# Table of effective electron mass, bulk modulus, elastic constant C13 and band gap for crystals of space group I-4

The 8 crystals of space group I-4 in the table come with their effective electron mass, bulk modulus, elastic constant C13 and band gap. These are PBE results from the unnamed code.

```
crystal	electron mass (mₑ)	bulk modulus (GPa)	C13 (GPa)	band gap (eV)
Li2CdSiS4	0.364	40	34	3.1
ZnHgSiSe4	0.150	31	27	1.2
AlGaAg2Se4	0.089	52	44	0.6
AlCuSiSe4	0.189	41	30	1.7
SnSiO4	0.622	21	17	3.2
LiIn2CuS4	0.153	49	41	0.7
SiGe5N8	0.237	193	151	1.9
AlPO4	0.562	22	15	5.7
```

Crystals with a higher elastic constant C13 mostly have a higher bulk modulus as well. The tendency does not hold for Li2CdSiS4 compared with AlCuSiSe4. Li2CdSiS4 has the higher elastic constant C13, 34 GPa against 30 GPa. Its bulk modulus of 40 GPa is still lower than the 41 GPa of AlCuSiSe4. SiGe5N8 has the highest elastic constant C13 here (151 GPa). AlPO4 has the lowest (15 GPa).